### Results for crystals of space group Pnma that contain silicon: lattice parameter b, maximum zone-centre phonon frequency without LO shift and bulk modulus

This table gives computed lattice parameter b, maximum zone-centre phonon frequency without LO shift and bulk modulus for 7 crystals of space group Pnma that contain silicon. The calculations used PBEsol as implemented in Quantum ESPRESSO.

| crystal | b (Å) | max. phonon at Γ, no LO shift (cm⁻¹) | bulk modulus (GPa) |
|---|---|---|---|
| Ba2Si | 5.2780 | 216 | 26 |
| Sr2Si | 5.0867 | 231 | 31 |
| Ca2Si | 4.7860 | 264 | 38 |
| LaSi | 3.9623 | 319 | 74 |
| ZrSi | 3.7711 | 402 | 151 |
| PdSi | 3.4501 | 388 | 172 |
| HfPdSi | 3.8638 | 367 | 184 |

A larger lattice parameter b usually goes with a lower bulk modulus in this set. The trend does not hold for HfPdSi and ZrSi. HfPdSi has a lattice parameter b of 3.8638 Å, which is larger than the 3.7711 Å of ZrSi. Its bulk modulus of 184 GPa is still higher than the 151 GPa of ZrSi. Moving one element down its group gives Ca2Si 38 GPa, Sr2Si 31 GPa, Ba2Si 26 GPa. The bulk modulus decreases steadily. HfPdSi has the highest bulk modulus in the table, at 184 GPa. Ba2Si has the lowest, at 26 GPa.